### Calculated density, Young's modulus and maximum zone-centre phonon frequency without LO shift: crystals that contain carbon

This table gives calculated values of the density, Young's modulus and maximum zone-centre phonon frequency without LO shift for 12 crystals that contain carbon. All values come from PET-MAD-S 1.6 calculations run in UPET.

\begin{tabular}{lrrrr}
\hline
crystal & structure & density (g/cm³) & Young's modulus (GPa) & max. phonon at Γ, no LO shift (cm⁻¹) \\
\hline
Hf2Mo2CN3 & P-6m2 & 11.25 & 426.90 & 571 \\
TiTa2CN2 & P-6m2 & 11.74 & 410.50 & 616 \\
TiTa5C6 & Cmmm & 12.94 & 382.27 & 630 \\
Zr3CN2 & Immm & 6.97 & 374.73 & 551 \\
HfTa4C5 & C2/m & 14.11 & 362.19 & 629 \\
NbWC & P4/nmm & 12.23 & 342.88 & 694 \\
Zr3Nb3C2N4 & P4mm & 7.45 & 309.44 & 607 \\
Hf3Nb3CN5 & P2/m & 10.91 & 288.95 & 646 \\
Hf2Ti6CN3 & C2/m & 7.30 & 257.83 & 647 \\
Si5Ge2C5 & Pmm2 & 3.91 & 230.81 & 879 \\
VGaC2 & R3m & 5.00 & 174.16 & 784 \\
K4GeCS6 & P-62m & 2.13 & 20.50 & 903 \\
\hline
\end{tabular}

Crystals with a higher Young's modulus tend to have a higher density as well. Hf2Mo2CN3 and HfTa4C5 go against this tendency. The Young's modulus is 426.90 GPa for Hf2Mo2CN3 and 362.19 GPa for HfTa4C5, so it is higher for Hf2Mo2CN3, but the density of Hf2Mo2CN3 is lower: 11.25 g/cm³ compared with 14.11 g/cm³. Likewise, Zr3CN2 has a higher Young's modulus than Hf3Nb3CN5 (374.73 GPa and 288.95 GPa), although the density of Zr3CN2, 6.97 g/cm³, is lower than the 10.91 g/cm³ found for Hf3Nb3CN5. Averaged over the 3 crystals that contain tantalum, the density comes to 12.93 g/cm³. The other crystals average 7.46 g/cm³. The highest density in the table belongs to HfTa4C5 and the lowest density to K4GeCS6.